# Computed work function and mean nearest-neighbour distance of films that contain palladium

Calculations with PBEsol in CP2K 2026.2 yield the work function and mean nearest-neighbour distance for 11 films that contain palladium. These values make up the table.

| crystal | crystal structure | film | work function (eV) | mean nearest-neighbour distance (Å) |
|---|---|---|---|---|
| Au2PdSn(10-10) | – | 8 Å, Pd at the surface | 5.281 | 2.70 |
| PdRu(0001) | – | 9 Å, Pd at the surface | 5.208 | 2.63 |
| CaPd2SbAs(100) | – | 9 Å, Sb at the surface | 4.356 | 2.62 |
| Zn2PdPt(010) | Cmcm | 8.1 Å | 4.691 | 2.60 |
| CaPd2As2(100) | – | 9 Å, As at the surface | 4.222 | 2.59 |
| PdGe(001) | Pnma | 12.7 Å | 4.267 | 2.51 |
| CaPd2AsP(100) | – | 9 Å, P at the surface | 4.181 | 2.50 |
| PdPtSi2(010) | P2_1/m | 7.1 Å | 4.918 | 2.39 |
| Pd2SiGe(100) | Pmn2_1 | 3.5 Å | 4.726 | 2.34 |
| NiPdSi2(010) | Pmc2_1 | 11.7 Å | 4.344 | 2.33 |
| CoPdO2(100) | R-3m | 4.8 Å | 5.039 | 1.88 |

Sorting the crystals by work function leaves their mean nearest-neighbour distances without a recognizable pattern. Among these crystals, Au2PdSn(10-10) reaches the largest mean nearest-neighbour distance. The crystal with the smallest mean nearest-neighbour distance is CoPdO2(100).